# Results for crystals of space group Imm2: estimated Vickers hardness, maximum zone-centre phonon frequency without LO shift, bulk modulus and mean nearest-neighbour distance

I used MACE with MACE-MPA-0 to calculate the estimated Vickers hardness, maximum zone-centre phonon frequency without LO shift, bulk modulus and mean nearest-neighbour distance for 10 crystals of space group Imm2. The table gives the values I obtained.

```
crystal     estimated Vickers hardness (GPa)  max. phonon at Γ, no LO shift (cm⁻¹)  bulk modulus (GPa)  mean nearest-neighbour distance (Å)
Ga2B3P5                                 8.14                                   488              102.23                                2.064
Al3Ga2AsP4                              6.40                                   434               88.52                                2.390
Ga5AsP4                                 6.38                                   359               79.31                                2.391
AlGaInP3                                5.99                                   411               82.80                                2.426
AlIn2AsN2                               5.46                                   650              100.32                                2.087
Ge9Sn                                   5.38                                   262               67.41                                2.495
Si5Ge4C                                 5.29                                   518               70.71                                2.219
In3AsP2                                 3.95                                   310               63.92                                2.597
Ga5Sb4As                                3.92                                   222               49.06                                2.612
GaIn2Sb3                                3.07                                   196               43.72                                2.746
```

- At the top of the range for estimated Vickers hardness is Ga2B3P5 with 8.14 GPa, and at the bottom is GaIn2Sb3 with 3.07 GPa.
- In general I found that a higher bulk modulus goes together with a higher estimated Vickers hardness, but not in every case.
- For AlIn2AsN2 and Ga5AsP4, the relation is reversed. The bulk modulus of AlIn2AsN2 is higher (100.32 GPa against 79.31 GPa), but its estimated Vickers hardness is lower (5.46 GPa against 6.38 GPa).